Change in volume per atom and substitution energy of phosphorus-doped crystals

The following table collects change in volume per atom and substitution energy for 10 phosphorus-doped crystals. These are calculated values, obtained with PET-OMAD-S using UPET.

```
crystal      crystal structure                     defect  change in volume (%)  substitution energy (eV)
Cu3AsS4                  I-42m  P-doped, cell of 32 atoms                -1.512                      -0.6
BaRu2As2                I4/mmm  P-doped, cell of 25 atoms                -0.747                      -0.8
SiC                       P3m1  P-doped, cell of 40 atoms                -0.503                       0.7
CaMgAsBr                  Pmm2  P-doped, cell of 32 atoms                -0.413                       0.0
KMo3Se3                 P6_3/m  P-doped, cell of 28 atoms                -0.176                       0.8
Li2Mg3As2Se             P4/mmm  P-doped, cell of 32 atoms                -0.145                       1.4
TaSi4C5                   P3m1  P-doped, cell of 40 atoms                 2.333                       0.4
NbSi3C4                   P3m1  P-doped, cell of 32 atoms                 2.525                       0.6
ZrB2                    P6/mmm  P-doped, cell of 24 atoms                 2.709                       1.1
Si4GeC3                  P-4m2  P-doped, cell of 32 atoms                 3.973                       1.4
```

There is a tendency in the table for the substitution energy to be higher where the change in volume per atom is larger. We should not read too much into this tendency. For P-doped TaSi4C5 the change in volume per atom is 2.333 % and for P-doped SiC it is -0.503 %, so P-doped TaSi4C5 has the larger change in volume per atom. Its substitution energy, however, is lower, at 0.4 eV against 0.7 eV.

All defects here carry no charge. Their energies are given for atoms exchanged with the pure elements.